# Longitudinal speed of sound, bulk modulus and Poisson's ratio of crystals of space group Cm

The table below gives the longitudinal speed of sound, bulk modulus and Poisson's ratio of 10 crystals of space group Cm. All values were obtained from PET-OMat-S calculations carried out in UPET.

\begin{tabular}{lrrr}
\hline
crystal & longitudinal speed of sound (km/s) & bulk modulus (GPa) & Poisson's ratio \\
\hline
NiPt3W & 4.5 & 255.0 & 0.331 \\
Fe3CoPt3 & 4.1 & 152.1 & 0.324 \\
Si4Ge3Pb2C3 & 3.7 & 45.5 & 0.286 \\
Zn4Be2Se3S3 & 5.2 & 67.0 & 0.274 \\
Ta5NbN6 & 6.5 & 307.5 & 0.255 \\
Al3Ga2As3P2 & 5.8 & 69.3 & 0.248 \\
WMoAs2P2 & 5.8 & 156.2 & 0.234 \\
Al6SbN5 & 7.0 & 98.4 & 0.229 \\
Si4GeSnPbC5 & 6.9 & 137.1 & 0.216 \\
WMoSi2Ge2 & 6.3 & 179.9 & 0.197 \\
\hline
\end{tabular}

The highest longitudinal speed of sound in the table is that of Al6SbN5 (7.0 km/s), and the lowest is that of Si4Ge3Pb2C3 (3.7 km/s). In general, the Poisson's ratio tends to be lower where the longitudinal speed of sound is higher. The comparison of NiPt3W with Si4Ge3Pb2C3 runs counter to this trend. Although NiPt3W has the higher longitudinal speed of sound of the two (4.5 km/s against 3.7 km/s), its Poisson's ratio is higher (0.331 against 0.286).